For 11 crystals that contain tellurium, density, elastic constant C13 and transverse speed of sound were calculated with PET-MAD-S 1.6, using UPET. The table gives the results.

| crystal | density (g/cm³) | C13 (GPa) | transverse speed of sound (km/s) |
|---|---|---|---|
| Pb5Te2S3 (R-3m) | 7.70 | 38.7 | 1.77 |
| Hg2TeS (P3m1) | 7.59 | 30.3 | 1.33 |
| ZnCdTe2 (P3m1) | 5.66 | 27.4 | 1.57 |
| Zn5HgTe3S3 (P3m1) | 5.56 | 33.3 | 2.10 |
| Zn4CdTeSe4 (R3m) | 5.44 | 32.6 | 2.11 |
| GeSnTeSe (R3m) | 5.80 | 20.6 | 1.77 |
| NaSc2AgTe3Se (P4/mmm) | 5.51 | 34.3 | 2.27 |
| ScZn2Te3F (P-6m2) | 6.40 | 42.2 | 1.58 |
| CdHgTeS (P3m1) | 6.48 | 32.7 | 1.42 |
| HgPbTe2 (P4/mmm) | 8.60 | 21.3 | 1.46 |
| MgZn5Te5S (P3m1) | 5.09 | 26.8 | 2.07 |

The table shows a tendency: a higher density goes mostly with a lower transverse speed of sound. The tendency does not always hold. For Pb5Te2S3, the density is higher than for ZnCdTe2 (7.70 g/cm³ against 5.66 g/cm³), and still its transverse speed of sound is higher (1.77 km/s against 1.57 km/s). The transverse speed of sound ranges from 1.33 km/s for Hg2TeS to 2.27 km/s for NaSc2AgTe3Se. Split the table into the 3 crystals that contain selenium and the rest. The mean transverse speed of sound is 2.05 km/s in the first group and 1.66 km/s in the second.